The table below lists the lattice parameter a, Debye temperature and Poisson's ratio of 8 crystals with the half-Heusler structure, all calculated with SevenNet-l3i5+D3(BJ) in SevenNet 0.13.0.

<table>
<tr><th>crystal</th><th>a (Å)</th><th>elastic Debye temperature (K)</th><th>Poisson's ratio</th></tr>
<tr><td>ScPdAs</td><td>6.119</td><td>199.6</td><td>0.4394</td></tr>
<tr><td>YPdSb</td><td>6.528</td><td>251.1</td><td>0.3325</td></tr>
<tr><td>YPtSb</td><td>6.546</td><td>239.6</td><td>0.3332</td></tr>
<tr><td>YNiSb</td><td>6.290</td><td>279.4</td><td>0.3447</td></tr>
<tr><td>NbRhGe</td><td>5.938</td><td>257.3</td><td>0.4134</td></tr>
<tr><td>NbRhPb</td><td>6.237</td><td>114.1</td><td>0.4670</td></tr>
<tr><td>HfRhBi</td><td>6.366</td><td>201.8</td><td>0.3878</td></tr>
<tr><td>NbRhSi</td><td>5.841</td><td>328.0</td><td>0.4026</td></tr>
</table>

With 0.4670, NbRhPb shows the highest Poisson's ratio of the set, whereas YPdSb, at 0.3325, shows the lowest Poisson's ratio. In most cases, a crystal with a higher Poisson's ratio has a smaller lattice parameter a. NbRhPb and NbRhSi run against this tendency: the Poisson's ratio of NbRhPb is higher (0.4670 against 0.4026), yet its lattice parameter a is larger (6.237 Å against 5.841 Å). The Poisson's ratio shows no steady trend through YNiSb 0.3447, YPdSb 0.3325, YPtSb 0.3332, where a single element descends its group.